## Fermi velocity and density of states near the Fermi level of crystals of two elements

We calculated the Fermi velocity and density of states near the Fermi level of 12 crystals of two elements with LDA. The calculations used FLEUR MaX-R8.1. The table gives the results. All geometries had been optimized with PBE+D3(BJ) before this work. Mean atomic masses are taken from the formula alone.

| crystal | mean Fermi velocity (×10⁵ m/s) | DOS within 0.2 eV of the Fermi level (states/eV per atom) | mean atomic mass (u) |
|---|---|---|---|
| GeC (rock salt) | 6.9 | 0.42 | 42.32 |
| GaS (NiAs type) | 7.4 | 0.30 | 50.89 |
| MoN (WC type) | 6.4 | 0.54 | 54.98 |
| MoN (I4/mmm) | 4.7 | 0.47 | 54.98 |
| RuS2 (CdI2 type) | 2.4 | 1.26 | 55.06 |
| GaSe (NiAs type) | 8.3 | 0.29 | 74.35 |
| GaSe (P6_3/mmc) | 6.1 | 0.33 | 74.35 |
| MoAs2 (I4/mmm) | 5.4 | 0.69 | 81.93 |
| NbSe2 (CdI2 type) | 5.2 | 0.55 | 83.62 |
| TaAs2 (I4/mmm) | 9.0 | 0.44 | 110.26 |
| PtSn2 (P-3m1) | 9.5 | 0.45 | 144.17 |
| BiI2 (I4/mmm) | 5.3 | 0.58 | 154.26 |

A trend links the two properties. When the Fermi velocity is higher, the density of states near the Fermi level is usually lower. An exception is MoAs2. Its Fermi velocity of 5.4 ×10⁵ m/s is higher than the 4.7 ×10⁵ m/s of MoN (I4/mmm). Its density of states near the Fermi level of 0.69 states/eV per atom is higher than the 0.47 states/eV per atom of MoN (I4/mmm). PtSn2 and GaS also break the trend. PtSn2 has the higher Fermi velocity (9.5 ×10⁵ m/s vs. 7.4 ×10⁵ m/s), yet its density of states near the Fermi level is higher than that of GaS (0.45 states/eV per atom vs. 0.30 states/eV per atom). The Fermi velocity ranges from 2.4 ×10⁵ m/s for RuS2 to 9.5 ×10⁵ m/s for PtSn2.